Crystals that contain gold compared by mean nearest-neighbour distance and minimum direct gap

The table lists the mean nearest-neighbour distance and minimum direct gap of 9 crystals that contain gold, calculated with PBEsol in VASP 6.6.1.

```
crystal      structure  mean nearest-neighbour distance (Å)  minimum direct gap (eV)
AuSbO2            P3m1                               2.1292                     1.39
K2LuAuI6         Fm-3m                               3.1704                     1.27
ScAuO3            C2/c                               2.0122                     1.01
InAuS2            R-3m                               2.3525                     0.99
AlAuPt2F12         P-1                               1.9033                     0.92
AgAu7O4           P2/m                               2.0547                     0.72
Ga2AgAuS4       P222_1                               2.3331                     0.39
Sr2Au2SeSF2       P4mm                               2.5828                     0.28
AgAuI2            P3m1                               2.7666                     0.15
```

The mean nearest-neighbour distance ranges from 1.9033 Å for AlAuPt2F12 to 3.1704 Å for K2LuAuI6. No clear link between the minimum direct gap and the mean nearest-neighbour distance can be seen here.